The table lists the calculated maximum zone-centre phonon frequency without LO shift and mean nearest-neighbour distance of 11 crystals that contain cadmium, obtained at the PBE+D3 level with CP2K. Unlike the other columns, the mean atomic mass required no calculation beyond the formula.

```
crystal            max. phonon at Γ, no LO shift (cm⁻¹)  mean nearest-neighbour distance (Å)  mean atomic mass (u)
CdHgTeSe (R3m)                                   161.41                               2.7195                 129.9
CdS (zinc blende)                                232.81                               2.5445                  72.2
ZnCdTeSe (P3m1)                                  220.45                               2.5606                  96.1
CdHgI4 (P-4m2)                                   163.98                               2.8441                 136.8
Cd4Hg2Se5S (P3m1)                                255.12                               2.6392                 106.5
CdPbTe2 (P3m1)                                   145.46                               2.9059                 143.7
Cd2TeS (P3m1)                                    253.10                               2.6272                  96.1
CdTe (wurtzite)                                  145.99                               2.8412                 120.0
Zn2Cd2TeS3 (P3m1)                                334.74                               2.4459                  72.4
CdTe (P6_222)                                    167.00                               2.8657                 120.0
CdZnS2 (P3m1)                                    323.82                               2.3922                  60.5
```

Where the mean nearest-neighbour distance was larger, the mean atomic mass was usually higher too. The tendency did not hold for CdTe (P6_222) and CdHgTeSe. Although CdTe (P6_222) had the larger mean nearest-neighbour distance, 2.8657 Å against 2.7195 Å, its mean atomic mass was lower (120.0 u against 129.9 u). At one end of the range was CdPbTe2, with a mean nearest-neighbour distance of 2.9059 Å. At the other was CdZnS2, with 2.3922 Å.